## Elastic constant C13, maximum zone-centre phonon frequency without LO shift, elastic constant C11 and minimum optical phonon frequency in a set of crystals that contain oxygen

This table presents the elastic constant C13, maximum zone-centre phonon frequency without LO shift, elastic constant C11 and minimum optical phonon frequency of 12 crystals that contain oxygen. The values were computed with MACE-MPA-0 using MACE.

```
crystal            C13 (GPa)  max. phonon at Γ, no LO shift (cm⁻¹)  C11 (GPa)  min. optical phonon at Γ (cm⁻¹)
Ir3RuO8 (R-3)          184.9                                 558.2      424.0                           152.00
HfAl2CdO6 (P-3m1)      139.7                                 860.2      205.6                            76.62
ZrHfSn2O8 (P-4m2)      120.8                                 631.7      258.5                            35.33
VAlCo2O6 (R3)          111.9                                 624.1       10.2                            30.66
LuYO3 (P-3m1)          107.5                                 571.6      265.1                            63.77
LaYCr2O6 (R3)          102.5                                 687.5      302.3                           101.30
Zn2Ga3InO8 (R-3m)       97.3                                 617.6      262.3                            98.59
MgO (wurtzite)          88.7                                 513.4      204.2                           179.69
Zn4CuO5 (R3m)           85.8                                 512.5      190.0                            46.13
MgZrB2O6 (R-3)          70.5                                1179.4      288.5                           150.61
KLiNb2O6 (R3m)          55.1                                 865.9      186.4                           −33.67
Pt3PO4F3 (R3)           21.2                                 941.4       34.1                            46.22
```

As a rule, those crystals whose minimum optical phonon frequency is higher also have an elastic constant C11 that is higher. Not every crystal fits. MgO has a higher minimum optical phonon frequency than LuYO3 (179.69 cm⁻¹ against 63.77 cm⁻¹), but a lower elastic constant C11 (204.2 GPa against 265.1 GPa). A further counterexample is provided by Pt3PO4F3 and ZrHfSn2O8. Although the minimum optical phonon frequency of Pt3PO4F3 is higher (46.22 cm⁻¹ against 35.33 cm⁻¹), its elastic constant C11 is lower, at 34.1 GPa as opposed to 258.5 GPa for ZrHfSn2O8. At the upper end of the range of minimum optical phonon frequencies stands MgO with 179.69 cm⁻¹, and at the lower end KLiNb2O6 with −33.67 cm⁻¹. The negative entries among the phonon frequencies represent imaginary modes, and a structure that has them is not stable in the form for which they were computed.